**Point defects in crystals that contain selenium, substitution energy, change in volume per atom and distance to the site's neighbours**

This entry collects substitution energy, change in volume per atom and distance to the site's neighbours of 13 point defects in crystals that contain selenium. We calculated everything with MACE-MPA-0, using MACE.

```
crystal      crystal structure                                                                defect  substitution energy (eV)  change in volume (%)  mean distance to neighbours (Å)
GaCuHg2Se4               I-42m                                            Na-doped, cell of 32 atoms                      -1.5                 -0.12                             2.75
In2Ag2Se3S                  C2                                             O-doped, cell of 32 atoms                      -0.8                 -2.89                             2.27
Mg2ZnCdSe4               I-42m                                             S-doped, cell of 32 atoms                      -0.2                 -0.90                             2.50
ZnCd5Se3S3                P3m1                                            Cl-doped, cell of 36 atoms                      -0.1                  1.19                             2.85
ZnCd3Se2S2                  Pm                                            Ga-doped, cell of 32 atoms                       0.5                 -1.30                             2.42
GaCuSe2                  I-42d                                            Ni-doped, cell of 32 atoms                       0.5                 -0.73                             2.38
Cu2ZnSnSe4               I-42m                                            Pb-doped, cell of 32 atoms                       0.7                  4.68                             2.89
Cd3Hg2Se2S3                R3m                                             P-doped, cell of 40 atoms                       1.4                  0.13                             2.51
Cd3SeS2                   P3m1                                            As-doped, cell of 24 atoms                       1.4                  1.48                             2.60
ZrSeS                     Imma                                             P-doped, cell of 24 atoms                       1.7                 -0.52                             2.58
MgZnSe2                   P3m1  As-doped, −0.8% biaxial strain in the (0001) plane, cell of 36 atoms                       1.8                  0.41                             2.46
Pb3SeS2                 I4/mmm                                            Bi-doped, cell of 30 atoms                       2.0                  1.25                             3.15
Mg4TeSe3                 P-43m                                            Sb-doped, cell of 32 atoms                       2.5                  2.44                             2.73
```

- The distance to the site's neighbours of Bi-doped Pb3SeS2 is largest in the table at 3.15 Å, while that of O-doped In2Ag2Se3S is smallest at 2.27 Å.
- On the whole, crystals with a larger change in volume per atom also have a larger distance to the site's neighbours, though not every pair follows this.
- Not every pair follows it. For As-doped MgZnSe2 the change in volume per atom is 0.41 % and for P-doped ZrSeS it is -0.52 %, but the distance to the site's neighbours of As-doped MgZnSe2 (2.46 Å) is smaller than that of P-doped ZrSeS (2.58 Å).

For the record: neutral defects only, and the energies assume atoms are exchanged with the pure elements.